**Computed values: densities of states near the Fermi level of crystals that contain nickel**

Below are the densities of states near the Fermi level of 14 crystals that contain nickel. We calculated them with WC, using SIESTA 5.4.2. The geometries come from an earlier relaxation with PBE. Unlike the other values, the mean atomic mass is simply worked out from the formula.

| crystal | structure | DOS within 0.2 eV of the Fermi level (states/eV per atom) | mean atomic mass (u) |
|---|---|---|---|
| InNi2Sb | Pmn2_1 | 0.387 | 88.5 |
| Ni3Te2 | P2_1/m | 0.916 | 86.3 |
| NiPdGe | P4/nmm | 0.180 | 79.2 |
| ZrNi6Mo | Pmm2 | 0.814 | 67.4 |
| Ni2Ge3 | P-3m1 | 0.549 | 67.1 |
| ZrNi5 | F-43m | 1.198 | 64.1 |
| CdNi3C | Pm-3m | 0.851 | 60.1 |
| FeNi3 | Pmmn | 0.887 | 58.0 |
| Fe4CoNi2 | R-3m | 1.137 | 57.1 |
| Na2CoNiAs2 | P-4m2 | 0.653 | 52.2 |
| NiSi | Pnma | 0.287 | 43.4 |
| MgNi3C | Pm-3m | 0.893 | 42.5 |
| CoNi2Si6 | P-3m1 | 0.196 | 38.3 |
| NiCuF4 | Cmmm | 0.795 | 33.0 |

There is no clear link between mean atomic mass and density of states near the Fermi level in this table. The density of states near the Fermi level ranges from 0.180 states/eV per atom for NiPdGe to 1.198 states/eV per atom for ZrNi5.